For 15 crystals of space group I-4m2 I ran PBE+D4 calculations in CP2K. The table shows the resulting volume per atom, band gap and effective hole mass.

```
crystal     volume per atom (Å³)  band gap (eV)  hole mass (mₑ)
MgZn2O3                     12.2          1.362           0.654
MgZn2S3                     20.6          2.400           0.449
Al3AsP2                     21.1          1.531           0.315
AlGa2As2P                   22.0          1.290           0.173
MgZn2Se2S                   22.9          1.804           0.342
Zn2CdSe2S                   23.6          1.049           0.239
Zn2HgSe2S                   23.8          0.389           0.127
MgZn2Se3                    24.1          1.590           0.301
Zn8Te4SeS3                  24.3          0.897           0.223
AlGa2SbAs2                  24.8          0.317           0.076
Al3SbAs2                    24.8          1.199           0.212
Zn8Te4Se3S                  25.2          0.898           0.202
AlGa2Sb2P                   25.9          0.483           0.114
In5AsP4                     26.4          0.334           0.079
K5BaSrSb3                   43.4          0.520           0.504
```

The effective hole mass and the band gap follow each other fairly well: a larger effective hole mass mostly means a larger band gap, with some exceptions. I'd point to K5BaSrSb3 and AlGa2As2P as one exception. The effective hole mass is 0.504 mₑ for K5BaSrSb3 and 0.173 mₑ for AlGa2As2P, while the band gap is 0.520 eV for K5BaSrSb3 and 1.290 eV for AlGa2As2P, so the band gap of K5BaSrSb3 is smaller despite its larger effective hole mass. If you follow one element down its group, MgZn2O3 0.654 mₑ, MgZn2S3 0.449 mₑ, MgZn2Se3 0.301 mₑ, the effective hole mass goes down at each step.

I should add that a calculation like this does not show whether all of these crystals can be made, and some exist only on paper.